Calculated formation energy, density and volume per atom of crystals that contain tantalum

Calculated values of formation energy, density and volume per atom follow for 14 crystals that contain tantalum. Method: PBEsol. Program: GPAW. Mean atomic mass is taken from the formula rather than calculated. Calculations of this kind do not show whether all of these crystals can be made. Some exist only on paper.

| crystal | structure | formation energy (eV/atom) | density (g/cm³) | volume per atom (Å³) | mean atomic mass (u) |
|---|---|---|---|---|---|
| YTaMo4 | F-43m | 0.0868 | 10.16 | 17.80 | 108.94 |
| TaWMo | Cmmm | -0.1055 | 15.82 | 16.12 | 153.58 |
| TaPt2WTe8 | P2/m | -0.1404 | 9.60 | 25.59 | 147.98 |
| Ta4Si3Ge | Pmmm | -0.2538 | 11.64 | 15.70 | 110.09 |
| TiTa3Co8 | P-4m2 | -0.2801 | 12.08 | 12.17 | 88.52 |
| TaC | P6_3/mmc | -0.4388 | 12.41 | 12.90 | 96.48 |
| TaW2Si6 | Fmmm | -0.4597 | 9.63 | 13.74 | 79.68 |
| Ta4NbMoC6 | Cm | -0.5490 | 12.57 | 10.84 | 82.06 |
| TiTaPtRu | Pmmm | -0.5620 | 14.28 | 15.26 | 131.24 |
| HfTiTa2Si8 | P2 | -0.5902 | 7.71 | 14.59 | 67.74 |
| TiTa2Nb5C4 | P3m1 | -0.5914 | 9.38 | 13.60 | 76.86 |
| Ta3AlC2 | P6_3/mmc | -0.6361 | 12.56 | 13.09 | 98.98 |
| TaPb2BiO6 | Pmna | -1.6599 | 9.96 | 15.01 | 90.03 |
| Li2TaNbO6 | P4mm | -2.6106 | 5.16 | 12.35 | 38.37 |

The smallest volume per atom is that of Ta4NbMoC6, 10.84 Å³. The largest is that of TaPt2WTe8, 25.59 Å³. Crystals with a larger volume per atom mostly have a higher mean atomic mass as well. One exception: HfTiTa2Si8 has a larger volume per atom than TiTa3Co8, 14.59 Å³ against 12.17 Å³, but a lower mean atomic mass, 67.74 u against 88.52 u.